**Results for films that contain selenium: mean nearest-neighbour distance and surface energy**

This page collects calculated mean nearest-neighbour distance and surface energy for 18 films that contain selenium. The calculations used PET-OMAD-S+D3(BJ) as implemented in UPET.

| crystal | crystal structure | film | mean nearest-neighbour distance (Å) | surface energy (J/m²) |
|---|---|---|---|---|
| Zn3Se2S(100) | Cmc2_1 | 17.6 Å | 2.33 | 0.639 |
| ZnBeCdSe3(11-20) | P3m1 | 5.9 Å | 2.32 | 0.601 |
| ZnSe(11-20) | wurtzite | 4.0 Å | 2.36 | 0.561 |
| AlAgSeS(010) | Cc | 8.2 Å | 2.33 | 0.698 |
| GaCuSe2(110) | I-42d | 11.9 Å | 2.35 | 0.674 |
| Zn5TeSeS3(010) | Imm2 | 7.9 Å | 2.32 | 0.666 |
| Zn2SeS(11-20) | P3m1 | 7.8 Å | 2.29 | 0.649 |
| Sb4Te3Se3(010) | C2/m | 6.2 Å | 2.75 | 0.758 |
| CdPbTeSe(11-20) | P3m1 | 9.2 Å | 2.70 | 0.350 |
| Bi3SbTe4Se2(010) | Cm | 8.6 Å | 2.80 | 0.764 |
| YAgSe2(11-20) | P3m1 | 4.1 Å | 2.71 | 0.700 |
| ZnCd3Se4(010) | Cm | 8.4 Å | 2.49 | 0.521 |
| NaNbSe2(11-20) | P6_3/mmc | 7.0 Å | 2.59 | 1.503 |
| Cd2TeSe(11-20) | P3m1 | 8.8 Å | 2.63 | 0.444 |
| Cd2SeS(11-20) | R3m | 6.3 Å | 2.49 | 0.622 |
| ZnCdTeSe(11-20) | P3m1 | 4.3 Å | 2.48 | 0.392 |
| Cd5SeS4(11-20) | R3m | 8.3 Å | 2.47 | 0.616 |
| ZnCdSe2(11-20) | R3m | 8.1 Å | 2.44 | 0.558 |

NaNbSe2(11-20) has the highest surface energy, at 1.503 J/m². CdPbTeSe(11-20) has the lowest, at 0.350 J/m². No clear trend connects the mean nearest-neighbour distance with the surface energy here.